**Band gap, maximum atomic spin moment and lattice parameter a of crystals of space group F-43m that contain oxygen**

For 13 crystals of space group F-43m that contain oxygen, the band gap, maximum atomic spin moment and lattice parameter a were calculated with r2SCAN using VASP, and the results are given below.

| crystal | band gap (eV) | max. spin moment of an atom (μB) | a (Å) |
|---|---|---|---|
| ZnCr4CoO8 | 1.8 | 2.912 | 8.35 |
| CaCr4CoO8 | 1.7 | 2.921 | 8.54 |
| LaTiFePbO6 | 0.9 | 4.099 | 7.86 |
| KLaTaFeO6 | 0.9 | 4.138 | 7.94 |
| BaLaTiFeO6 | 0.9 | 4.092 | 7.92 |
| NaLaTaFeO6 | 0.9 | 4.141 | 7.88 |
| CaLaTiFeO6 | 0.8 | 4.098 | 7.78 |
| AlGaOs4O8 | 0.0 | 0.534 | 8.52 |
| SrCaZrVO6 | 0.0 | 0.961 | 7.94 |
| BaSrZrVO6 | 0.0 | 0.979 | 8.06 |
| SrZrVPbO6 | 0.0 | 0.978 | 8.01 |
| BaCaCoWO6 | 0.0 | 2.705 | 7.95 |
| SrMgZrVO6 | 0.0 | 0.956 | 7.90 |

The maximum atomic spin moment ranges from 0.534 μB for AlGaOs4O8 to 4.141 μB for NaLaTaFeO6. Crystals with a larger maximum atomic spin moment tend to have a larger band gap as well. One deviation is found for LaTiFePbO6 and ZnCr4CoO8. The maximum atomic spin moment is 4.099 μB for LaTiFePbO6 and 2.912 μB for ZnCr4CoO8, while the band gap is 0.9 eV and 1.8 eV, so the band gap of LaTiFePbO6 is smaller despite its larger maximum atomic spin moment. Calculations like these leave open whether all of the crystals can be made, and some of them exist only on paper.